The following data cover 11 crystals of four elements. Their volume per atom and formation energy were calculated with PBEsol, using VASP. The mean atomic mass is not a calculated result but follows from the formula.

| crystal | structure | mean atomic mass (u) | volume per atom (Å³) | formation energy (eV/atom) |
|---|---|---|---|---|
| In2Ni2CuAg | Amm2 | 86.41 | 16.98 | 0.0026 |
| Ta2CoCuSn2 | P3m1 | 120.30 | 16.32 | −0.0071 |
| Mg2ZnCd2Ni | F222 | 66.25 | 17.51 | −0.1242 |
| AlIn3As2N2 | C2 | 68.66 | 19.33 | −0.2151 |
| Ni5Ru2Si2Ge2 | P3m1 | 63.37 | 12.50 | −0.3245 |
| SnPb5Se3S3 | Cm | 123.98 | 26.69 | −0.5242 |
| Y2ZnPdSn4 | P4/mmm | 103.06 | 21.86 | −0.5837 |
| LiInPb2O6 | P-31m | 63.22 | 13.07 | −1.1880 |
| HfTaNb5N7 | Cm | 65.86 | 10.66 | −1.3248 |
| Sr2TiIrO6 | P4/mmm | 51.13 | 12.00 | −2.4987 |
| Y3BiS2O4 | Amm2 | 60.38 | 16.53 | −2.6423 |

The highest formation energy in the table belongs to In2Ni2CuAg, at 0.0026 eV/atom, and the lowest to Y3BiS2O4, at −2.6423 eV/atom. Where the formation energy is higher, the mean atomic mass is generally higher too. In2Ni2CuAg is an exception: its formation energy is higher than that of SnPb5Se3S3 (0.0026 eV/atom against −0.5242 eV/atom), yet its mean atomic mass is lower (86.41 u against 123.98 u). For the 3 crystals that contain oxygen, the formation energy averages −2.1097 eV/atom. The remaining entries average −0.3876 eV/atom.